### Crystals that contain palladium and their net spin moment per atom and degree of spin polarisation near the Fermi level

Below are net spin moment per atom and degree of spin polarisation near the Fermi level of 8 crystals that contain palladium, calculated with revPBE using SIESTA 5.4.2. The crystal structures were relaxed beforehand with PBE. The mean atomic mass is not a calculated result. It follows from the formula.

```
crystal,structure,net moment per atom (μB),degree of spin polarisation (%),mean atomic mass (u)
Ni3Pd,P4/mmm,0.6,79,71
Ni3Pd,C2/m,0.6,80,71
Ni5Pd,P-6m2,0.6,82,67
CoNiPd2,Cm,0.8,78,83
FePdPt,P3m1,1.2,54,119
FePd,R-3m,1.6,70,81
Fe5Pd,P-6m2,2.2,61,64
Fe4Pd,I4/mmm,2.3,69,66
```

On the whole, degree of spin polarisation near the Fermi level runs against net spin moment per atom: where the net spin moment per atom is larger, the degree of spin polarisation near the Fermi level tends to be lower. The trend does not hold for Fe4Pd and FePdPt. Although the net spin moment per atom of Fe4Pd is larger (2.3 μB versus 1.2 μB), its degree of spin polarisation near the Fermi level is higher (69 % versus 54 %).